Density of states near the Fermi level and Fermi velocity of crystals that contain indium

This record gives calculated density of states near the Fermi level and Fermi velocity for 8 crystals that contain indium. The calculations were run in GPAW with RPBE. The crystal structures had been relaxed with r2SCAN beforehand. The mean atomic mass listed was obtained from the formula of each crystal.

| crystal | structure | DOS within 0.2 eV of the Fermi level (states/eV per atom) | mean Fermi velocity (×10⁵ m/s) | mean atomic mass (u) |
|---|---|---|---|---|
| GaInSb2 | R-3m | 0.59 | 8.737 | 107 |
| InAuPdBi | F-43m | 0.84 | 5.112 | 157 |
| InAuPdSn | F-43m | 0.52 | 7.457 | 134 |
| InS | zinc blende | 0.58 | 4.599 | 73 |
| InAuPdSb | F-43m | 0.76 | 5.230 | 135 |
| InS | rock salt | 0.49 | 7.689 | 73 |
| LiInAg2 | Heusler | 0.28 | 12.424 | 84 |
| GaInBi2 | R-3m | 0.61 | 9.344 | 151 |

The highest density of states near the Fermi level in the table belonged to InAuPdBi, at 0.84 states/eV per atom, and the lowest to LiInAg2, at 0.28 states/eV per atom. Crystals with a higher density of states near the Fermi level generally had a higher mean atomic mass as well. The trend did not hold for InS (zinc blende) compared with LiInAg2. Although InS (zinc blende) had the higher density of states near the Fermi level (0.58 states/eV per atom versus 0.28 states/eV per atom), its mean atomic mass (73 u) was lower than that of LiInAg2 (84 u). It was not determined here whether each crystal could actually be produced. Some existed only as calculated structures.